# Table of formation energies for crystals that contain calcium

For 10 crystals that contain calcium we calculated the formation energies with PBEsol in VASP 6.6.1, and the results are gathered in the table below. Note on the columns: the mean atomic mass follows from the formula alone and does not depend on the calculations.

```
crystal     structure  formation energy (eV/atom)  mean atomic mass (u)
Ca2Cd6SiGe       P4mm                       -0.17                 85.53
CaHfCu10       P6/mmm                       -0.05                 71.17
SrCaPd4P4        Cmmm                       -0.90                 67.73
Ca5TeSe4         I4/m                       -1.95                 64.39
SrCa7           P-6m2                        0.01                 46.02
SrCaSb4O12      P-31m                       -2.01                 44.82
SrCaScTcO6      F-43m                       -2.71                 36.56
CaCoCO2        P4/mmm                       -0.69                 28.60
CaLiO2         P4/mmm                       -2.03                 19.75
CaTiCuH6        F-43m                       -0.04                 17.50
```

The formation energy ranges from -2.71 eV/atom for SrCaScTcO6 up to 0.01 eV/atom for SrCa7. The mean atomic mass does not follow the formation energy in any recognisable pattern across this set. Taken as a group, the 4 crystals that contain oxygen have a mean formation energy of -1.86 eV/atom, the others one of -0.52 eV/atom.